**The minimum direct gaps of crystals that contain fluorine**

Using HSE03 in VASP 6.6.1, we calculated the minimum direct gaps of 15 crystals that contain fluorine, and the results are collected in the table below. The crystal structures had already been relaxed with PBE before these calculations were made. Mean atomic masses come straight from the formulae rather than from the calculations.

\begin{tabular}{lrrr}
\hline
crystal & structure & mean atomic mass (u) & minimum direct gap (eV) \\
\hline
BaZnAsF & P4/nmm & 74 & 0.868 \\
BaZnPF & P4/nmm & 63 & 1.064 \\
Na2ScTe2F & Cmmm & 61 & 1.189 \\
PdPtF8 & C2 & 45 & 1.760 \\
BaCeO2F2 & R3m & 58 & 3.263 \\
MnF2 & P4\_2/mnm & 31 & 4.641 \\
SnF2 & P4\_12\_12 & 52 & 4.704 \\
CoF2 & P4\_2/mnm & 32 & 4.743 \\
KNaZn2F6 & Fm-3m & 31 & 5.519 \\
NiF2 & P4\_2/mnm & 32 & 5.584 \\
CsRbClF & P4mm & 68 & 5.965 \\
RbAsF6 & R-3 & 34 & 7.040 \\
KF & rock salt & 29 & 7.681 \\
KScF4 & I-4m2 & 27 & 8.050 \\
KAlF4 & I-4m2 & 24 & 8.307 \\
\hline
\end{tabular}

For minimum direct gap, KAlF4 sits at the upper end of the table with 8.307 eV and BaZnAsF at the lower end with 0.868 eV. As a loose trend, the minimum direct gap is smaller in those crystals whose mean atomic mass is higher. The comparison of CsRbClF with PdPtF8 goes against the trend. With 68 u to 45 u, CsRbClF has the higher mean atomic mass, but with 5.965 eV to 1.760 eV, its minimum direct gap is the larger of the two. Averaged over the 3 crystals that contain barium, the minimum direct gap is 1.732 eV. For the others, it is 5.432 eV.